### Calculated basal-plane product of resistivity and mean free path and Drude plasma energy of crystals that contain iridium

Here we have calculated the basal-plane product of resistivity and mean free path and Drude plasma energy for 8 crystals that contain iridium, using PBEsol as the method and GPAW 26.7.0 as the program, and collected the results in a table. The mean atomic mass in the table is not a result of the calculations. It follows directly from the chemical formula.

| crystal | mean atomic mass (u) | basal-plane product of resistivity and mean free path (×10⁻¹⁶ Ω m²) | Drude plasma energy (eV) |
|---|---|---|---|
| IrRu (R-3m) | 147 | 3.9 | 9.910 |
| AgIr (P4/mmm) | 150 | 4.1 | 7.250 |
| Pt3Ir (P4/mmm) | 194 | 4.2 | 7.219 |
| NbIr (P4/mmm) | 143 | 5.6 | 7.933 |
| NiIrRu2 (P3m1) | 113 | 5.7 | 6.748 |
| CuIr (WC type) | 128 | 5.9 | 6.116 |
| CuAgIrRu (P3m1) | 116 | 5.9 | 6.189 |
| IrRuGePb (P4mm) | 143 | 12.7 | 4.706 |

The Drude plasma energy and the basal-plane product of resistivity and mean free path generally move in opposite directions here: where the Drude plasma energy is higher, the basal-plane product of resistivity and mean free path is usually smaller. An exception can be found in NbIr and AgIr. With 7.933 eV, NbIr has a higher Drude plasma energy than AgIr with 7.250 eV, yet its basal-plane product of resistivity and mean free path (5.6 ×10⁻¹⁶ Ω m²) is larger than the basal-plane product of resistivity and mean free path of AgIr (4.1 ×10⁻¹⁶ Ω m²). Reading down the column, we find that the Drude plasma energy is highest for IrRu, at 9.910 eV, and lowest for IrRuGePb, at 4.706 eV.